**Calculated lattice parameter a, formation energy and lattice parameter b of crystals of space group Fddd that contain phosphorus**

Take 12 crystals of space group Fddd that contain phosphorus. Their lattice parameter a, formation energy and lattice parameter b, as listed below, were obtained from PBE+U calculations in VASP 6.6.1. We should keep in mind that not all of these crystals may be makeable. Calculations of this kind cannot show that. Some exist only on paper.

| crystal | a (Å) | formation energy (eV/atom) | b (Å) |
|---|---|---|---|
| Cr2CdP2O10 | 7.21 | -2.28 | 11.50 |
| Fe2HgP2O8 | 7.06 | -2.07 | 11.63 |
| Cr2HgP2O8 | 7.06 | -2.23 | 11.72 |
| SrMn2P2O10 | 7.55 | -2.46 | 11.74 |
| EuHg2P4 | 6.45 | -0.15 | 9.23 |
| SrCr2P2O10 | 7.32 | -2.61 | 11.84 |
| CaCr2P2O10 | 7.25 | -2.61 | 11.65 |
| BaCr2P2O10 | 7.41 | -2.58 | 11.97 |
| CdNi2P2O8 | 6.76 | -2.07 | 12.05 |
| EuCu2P4 | 5.36 | -0.47 | 9.80 |
| Mn2CdP2O10 | 7.26 | -2.12 | 11.44 |
| Ni2HgP2O8 | 6.85 | -1.91 | 12.01 |

Put the formation energy next to the lattice parameter a. Where the formation energy is higher, the lattice parameter a is mostly smaller. Compare SrMn2P2O10 with CaCr2P2O10. The formation energy is -2.46 eV/atom for SrMn2P2O10 and -2.61 eV/atom for CaCr2P2O10. The lattice parameter a is 7.55 Å for SrMn2P2O10 and 7.25 Å for CaCr2P2O10. So here the trend breaks, since the lattice parameter a of SrMn2P2O10 is larger. Mn2CdP2O10 and Cr2CdP2O10 are another case. Compare the formation energy first: -2.12 eV/atom for Mn2CdP2O10 and -2.28 eV/atom for Cr2CdP2O10. So Mn2CdP2O10 has the higher formation energy. Now the lattice parameter a: 7.26 Å for Mn2CdP2O10 and 7.21 Å for Cr2CdP2O10. So the lattice parameter a of Mn2CdP2O10 is larger, which goes against the tendency. Now follow one group down the periodic table: CaCr2P2O10 7.25 Å, SrCr2P2O10 7.32 Å, BaCr2P2O10 7.41 Å. Only one element changes. The lattice parameter a rises at each step.